Here are 10 point defects in crystals that contain chromium with their maximum atomic spin moment, change in volume per atom and density of states near the Fermi level. These values come from r2SCAN calculations run in VASP 6.6.1.

| crystal | crystal structure | defect | max. spin moment of an atom (μB) | change in volume (%) | DOS within 0.4 eV of the Fermi level (states/eV per atom) |
|---|---|---|---|---|---|
| Ti2CrN3 | P-3m1 | 25% W | 2.77 | 1.059 | 0.37 |
| CrCuSe2 | R3m | 14.3% Co | 3.21 | 0.052 | 0.19 |
| TiCrB4 | P6/mmm | Mg-doped, cell of 24 atoms | 2.21 | 0.830 | 0.35 |
| NbCrO4 | I-4m2 | 12.5% N | 2.54 | -0.869 | 0.28 |
| CrRh3 | Cu3Au type | 16.7% Pt | 2.89 | 1.155 | 1.05 |
| Sr3CrN3 | P6_3/m | Cu-doped, cell of 28 atoms | 0.07 | -1.137 | 0.20 |
| MgCr5Se8 | F-43m | S-doped, cell of 28 atoms | 3.73 | -0.980 | 0.20 |
| TiCrN2 | P4/mmm | Co-doped, cell of 32 atoms | 2.79 | -0.092 | 0.26 |
| Sr2HfCrO6 | Fm-3m | Sb-doped, cell of 40 atoms | 2.31 | 2.338 | 0.23 |
| CrS2 | Pa-3 | 6.25% Cl | 2.89 | 1.420 | 0.18 |

The largest change in volume per atom in the table belongs to Sb-doped Sr2HfCrO6 (2.338 %). The smallest belongs to Cu-doped Sr3CrN3 (-1.137 %). For these crystals, knowing the change in volume per atom doesn't tell you much about the density of states near the Fermi level.